# Computed longitudinal speed of sound and elastic constant C44 of crystals that contain titanium

Below are the longitudinal speed of sound and elastic constant C44 of 8 crystals that contain titanium. All values were calculated with PBEsol using the unnamed code.

| crystal | structure | longitudinal speed of sound (km/s) | C44 (GPa) |
|---|---|---|---|
| TiO2 | Pa-3 | 9.3 | 95.53 |
| ZrTi2VN4 | P4/mmm | 9.2 | 139.02 |
| Ti6NO | P-31c | 7.6 | 93.48 |
| Ti2CoNi2Si4 | P3m1 | 7.2 | 61.14 |
| TiAl5Ir | P4/mmm | 6.2 | 71.49 |
| ScTi5 | P-62m | 6.2 | 45.33 |
| Ti2Zn | P6_3/mmc | 5.7 | 56.45 |
| Ti3In3Ir2 | P-62m | 4.9 | 76.29 |

The highest longitudinal speed of sound in the table belongs to TiO2 (9.3 km/s), the lowest to Ti3In3Ir2 (4.9 km/s). Where the elastic constant C44 is higher, the longitudinal speed of sound tends to be higher too. Compared with ScTi5, Ti3In3Ir2 has the higher elastic constant C44 (76.29 GPa against 45.33 GPa), yet its longitudinal speed of sound, at 4.9 km/s against 6.2 km/s, is lower.